**Table of elastic constant C33 and bulk modulus for crystals of three elements**

The elastic constant C33 and bulk modulus below were calculated for 21 crystals of three elements with MACE-MPA-0, using MACE 0.3.16.

| crystal | C33 (GPa) | bulk modulus (GPa) |
|---|---|---|
| Hg3Te2Se (P3m1) | 66.00 | 37.66 |
| GdTlHg (P6_3/mmc) | 69.25 | 47.24 |
| LaCrSi (P4/nmm) | 90.15 | 54.65 |
| AlCu5Hg2 (I4/mmm) | 121.85 | 103.09 |
| Zr3HfS8 (R-3m) | 139.82 | 84.18 |
| NiCu2Hg (P4/mmm) | 161.79 | 124.33 |
| AlBP2 (P-4m2) | 165.49 | 79.95 |
| InNiCu (I4mm) | 183.88 | 117.27 |
| TiAl2Rh (P4/mmm) | 189.15 | 156.44 |
| Al6As2C3 (R-3m) | 211.38 | 108.53 |
| SrNb3O6 (R3m) | 243.11 | 145.68 |
| Al3Ni2Au3 (P4mm) | 244.56 | 129.45 |
| Nb4Cu3Ir (P4/mmm) | 254.41 | 189.72 |
| FePd3Pt4 (P-4m2) | 280.51 | 218.23 |
| GaRh3Ge2 (P6/mmm) | 299.83 | 153.49 |
| Os4GeSn3 (R3) | 301.28 | 175.67 |
| Mg2GeO4 (P-3m1) | 308.12 | 108.02 |
| AlGa5N6 (R3) | 351.54 | 158.55 |
| NbVO4 (P-42_1m) | 356.43 | 185.80 |
| GaAlN2 (P3m1) | 366.28 | 168.93 |
| TaAlIr2 (P4/mmm) | 388.76 | 272.34 |

On the whole, the elastic constant C33 is higher where the bulk modulus is higher. TiAl2Rh goes against this: its bulk modulus is higher than that of Mg2GeO4 (156.44 GPa against 108.02 GPa), yet its elastic constant C33 is lower (189.15 GPa against 308.12 GPa). Likewise, Nb4Cu3Ir has a higher bulk modulus than AlGa5N6 (189.72 GPa against 158.55 GPa), yet its elastic constant C33 is lower, at 254.41 GPa against 351.54 GPa. TaAlIr2 tops the table in elastic constant C33 with 388.76 GPa, while Hg3Te2Se is at the bottom with 66.00 GPa. With 156.44 GPa and 158.55 GPa, TiAl2Rh and AlGa5N6 are close in bulk modulus, while their elastic constant C33 is clearly apart (189.15 GPa and 351.54 GPa).